Table of density and Fermi velocity for crystals that contain aluminium

Listed below are 7 crystals that contain aluminium together with their density and Fermi velocity, as obtained from calculations with rVV10 in Quantum ESPRESSO.

| crystal | structure | density (g/cm³) | mean Fermi velocity (×10⁵ m/s) |
|---|---|---|---|
| AlPt | CsCl type | 12.20 | 9.063 |
| AlRh | CsCl type | 7.81 | 4.756 |
| AlRu | CsCl type | 7.69 | 5.304 |
| AlCu | R-3m | 5.43 | 9.791 |
| NbAlN2 | P3m1 | 4.96 | 2.871 |
| Al2Cu | CdI2 type | 4.40 | 9.632 |
| AlBSb2 | P-6m2 | 3.91 | 3.449 |

The Fermi velocity ranges from 2.871 ×10⁵ m/s for NbAlN2 to 9.791 ×10⁵ m/s for AlCu. Comparing the columns for density and Fermi velocity reveals no consistent trend.